## Mean nearest-neighbour distance and formation energy computed for crystals that contain tungsten

This table contains calculated values of mean nearest-neighbour distance and formation energy for 9 crystals that contain tungsten. The calculations used LDA and were carried out in SIESTA 5.4.2. The mean atomic mass follows from the chemical formula and is therefore not an output of the calculations.

| crystal | mean nearest-neighbour distance (Å) | mean atomic mass (u) | formation energy (eV/atom) |
|---|---|---|---|
| ZrVW (Imma) | 2.753 | 109 | -0.08 |
| TaW2Mo (P4/mmm) | 2.734 | 161 | -0.09 |
| WMoSi2Ge2 (Amm2) | 2.614 | 80 | -0.27 |
| WP (Pnma) | 2.447 | 107 | -0.48 |
| WMoS4 (P2/m) | 2.405 | 68 | -0.86 |
| NbWSeS3 (P3m1) | 2.445 | 75 | -1.08 |
| WS2 (P6_3/mmc) | 2.394 | 83 | -1.11 |
| HfW2S6 (P3m1) | 2.432 | 82 | -1.29 |
| WMoO6 (P2_1/m) | 1.820 | 47 | -2.37 |

The largest mean nearest-neighbour distance in the table belongs to ZrVW (2.753 Å), the smallest to WMoO6 (1.820 Å). Crystals with a higher formation energy mostly have a larger mean nearest-neighbour distance as well. Compare WMoS4 (formation energy -0.86 eV/atom, mean nearest-neighbour distance 2.405 Å) with NbWSeS3 (formation energy -1.08 eV/atom, mean nearest-neighbour distance 2.445 Å). Here the crystal with the higher formation energy has the smaller mean nearest-neighbour distance.